### Calculated longitudinal speed of sound and Young's modulus of crystals that contain gallium

This table collects our PET-MAD-S 1.6 results for the longitudinal speed of sound and Young's modulus of 9 crystals that contain gallium. We run all calculations in UPET 0.3.1.

| crystal | structure | longitudinal speed of sound (km/s) | Young's modulus (GPa) |
|---|---|---|---|
| GaIn2Bi3 | Imm2 | 2.92 | 49 |
| AlGaBiN | Pmm2 | 4.02 | 75 |
| AlGaIn2SbAs3 | Pmm2 | 4.32 | 76 |
| Ga4SbAs4N | R3m | 4.46 | 82 |
| Ga3Sb2As | Imm2 | 4.24 | 83 |
| NaGaF4 | Cmcm | 5.60 | 91 |
| Mg3GaN | Pm-3m | 6.43 | 121 |
| Ga2BP3 | Imm2 | 7.02 | 174 |
| Sc3GaC | Pm-3m | 7.52 | 213 |

The Young's modulus ranges from 49 GPa for GaIn2Bi3 to 213 GPa for Sc3GaC. We see Young's modulus and longitudinal speed of sound move together in most rows: a crystal with a higher Young's modulus usually has a higher longitudinal speed of sound. Ga3Sb2As and AlGaIn2SbAs3 go against this tendency. The Young's modulus of Ga3Sb2As is higher (83 GPa against 76 GPa), yet its longitudinal speed of sound is lower (4.24 km/s against 4.32 km/s).